## Minimum direct gap, mean nearest-neighbour distance and phonon-limited hole mobility at 300 K of crystals of space group Pmc2_1 that contain nitrogen

We take 6 crystals of space group Pmc2_1 that contain nitrogen and compare their minimum direct gap, mean nearest-neighbour distance and phonon-limited hole mobility at 300 K, calculated with r2SCAN using VASP. The mobility also draws on other calculations: HSE06 bands from VASP, and GGA electron–phonon couplings from Quantum ESPRESSO. The mean atomic mass is not a calculated result. It follows directly from the formula.

```json
[
  {"crystal": "AlBN2", "minimum direct gap (eV)": 5.240, "mean nearest-neighbour distance (Å)": 1.659, "hole mobility at 300 K (cm²/(V s))": 57, "mean atomic mass (u)": 16.5},
  {"crystal": "AlBPN", "minimum direct gap (eV)": 1.411, "mean nearest-neighbour distance (Å)": 1.764, "hole mobility at 300 K (cm²/(V s))": 144, "mean atomic mass (u)": 20.7},
  {"crystal": "Al2PN", "minimum direct gap (eV)": 1.160, "mean nearest-neighbour distance (Å)": 2.025, "hole mobility at 300 K (cm²/(V s))": 115, "mean atomic mass (u)": 24.7},
  {"crystal": "GaAlN2", "minimum direct gap (eV)": 3.558, "mean nearest-neighbour distance (Å)": 1.902, "hole mobility at 300 K (cm²/(V s))": 40, "mean atomic mass (u)": 31.2},
  {"crystal": "GaBPN", "minimum direct gap (eV)": 0.865, "mean nearest-neighbour distance (Å)": 1.798, "hole mobility at 300 K (cm²/(V s))": 188, "mean atomic mass (u)": 31.4},
  {"crystal": "InAlN2", "minimum direct gap (eV)": 1.797, "mean nearest-neighbour distance (Å)": 1.956, "hole mobility at 300 K (cm²/(V s))": 44, "mean atomic mass (u)": 42.5}
]
```

The largest minimum direct gap belongs to AlBN2, at 5.240 eV, and the smallest minimum direct gap to GaBPN, at 0.865 eV. Phonon-limited hole mobility at 300 K and minimum direct gap roughly move against each other: where the phonon-limited hole mobility at 300 K is higher, the minimum direct gap is mostly smaller. AlBN2 breaks this: its phonon-limited hole mobility at 300 K is higher than that of GaAlN2, 57 cm²/(V s) against 40 cm²/(V s), yet its minimum direct gap is larger, 5.240 eV against 3.558 eV.